# Transverse speed of sound, mean nearest-neighbour distance and shear modulus across a set of crystals that contain lanthanum

The table covers 16 crystals that contain lanthanum. For each one it lists the transverse speed of sound, mean nearest-neighbour distance and shear modulus, as calculated in MACE 0.3.16 with MACE-MPA-0.

<table>
<tr><th>crystal</th><th>structure</th><th>transverse speed of sound (km/s)</th><th>mean nearest-neighbour distance (Å)</th><th>shear modulus (GPa)</th></tr>
<tr><td>LaBi</td><td>rock salt</td><td>2.0</td><td>3.3377</td><td>31.35</td></tr>
<tr><td>La3Au3As4</td><td>I-43d</td><td>1.7</td><td>2.8407</td><td>24.42</td></tr>
<tr><td>La2Ag3Pt3</td><td>Amm2</td><td>1.4</td><td>2.8868</td><td>21.87</td></tr>
<tr><td>Sr2LaRuO6</td><td>R-3</td><td>2.5</td><td>2.1373</td><td>35.24</td></tr>
<tr><td>La2LuAlO6</td><td>R3</td><td>2.7</td><td>2.0732</td><td>50.80</td></tr>
<tr><td>LaYNb2O8</td><td>P2</td><td>3.1</td><td>2.0054</td><td>55.18</td></tr>
<tr><td>LaCeO3</td><td>P3m1</td><td>2.0</td><td>2.4110</td><td>27.42</td></tr>
<tr><td>La2HfTiO7</td><td>Imma</td><td>3.5</td><td>2.1035</td><td>85.38</td></tr>
<tr><td>LaLuSc2O6</td><td>P-3m1</td><td>3.2</td><td>2.1195</td><td>61.14</td></tr>
<tr><td>LaNbAlPbO6</td><td>F-43m</td><td>2.8</td><td>2.1033</td><td>58.78</td></tr>
<tr><td>LaTaGe2O8</td><td>I-4m2</td><td>3.2</td><td>1.8585</td><td>63.75</td></tr>
<tr><td>La2YCu3O6</td><td>C2/m</td><td>2.5</td><td>1.9655</td><td>33.55</td></tr>
<tr><td>LaNi4Au</td><td>P-6m2</td><td>2.2</td><td>2.5762</td><td>47.65</td></tr>
<tr><td>La2As</td><td>I4/mmm</td><td>2.2</td><td>3.1352</td><td>32.13</td></tr>
<tr><td>KLaZrO4</td><td>P4/nmm</td><td>3.0</td><td>2.1945</td><td>41.89</td></tr>
<tr><td>La2AlFeO6</td><td>P4/mmm</td><td>4.0</td><td>2.0746</td><td>103.13</td></tr>
</table>

Compare mean nearest-neighbour distance and transverse speed of sound and you find that the larger the mean nearest-neighbour distance, the lower the transverse speed of sound, in most but not all cases. A counterexample is LaLuSc2O6, which has a larger mean nearest-neighbour distance than La2YCu3O6 (2.1195 Å against 1.9655 Å) and still a transverse speed of sound that is higher (3.2 km/s against 2.5 km/s). With 2.0732 Å and 2.0746 Å, La2LuAlO6 and La2AlFeO6 are almost equal in mean nearest-neighbour distance, yet the transverse speed of sound is 2.7 km/s for La2LuAlO6 and 4.0 km/s for La2AlFeO6. If we sort the table by mean nearest-neighbour distance, LaBi comes out on top with 3.3377 Å and LaTaGe2O8 at the bottom with 1.8585 Å.